Results for crystals of the CsCl type: density and lattice parameter a

For 10 crystals of the CsCl type, the density and lattice parameter a were calculated with PBEsol, using VASP 6.6.1, and are collected in the following table. Unlike the other columns, the mean atomic mass follows from the formula and not from the calculations.

```
crystal	density (g/cm³)	mean atomic mass (u)	a (Å)
LiF	2.7	13.0	2.518
NaF	3.1	21.0	2.813
KF	3.0	29.0	3.175
ZnO	7.3	40.7	2.648
AlNi	6.1	42.8	2.863
SrO	5.8	51.8	3.088
LaMg	4.5	81.6	3.907
SnSe	7.0	98.8	3.607
InPd	10.7	110.6	3.248
NiHg	14.5	129.6	3.097
```

- A tendency can be seen for the lattice parameter a to be larger where the mean atomic mass is higher.
- This does not hold for NiHg and LaMg. The mean atomic mass of NiHg is higher (129.6 u against 81.6 u), but its lattice parameter a is smaller, at 3.097 Å against 3.907 Å.
- The tendency is also broken by AlNi and KF. Although a higher mean atomic mass is found for AlNi (42.8 u, compared with 29.0 u for KF), its lattice parameter a, 2.863 Å, is smaller than the 3.175 Å of KF.
- The lattice parameter a ranges from 2.518 Å for LiF to 3.907 Å for LaMg.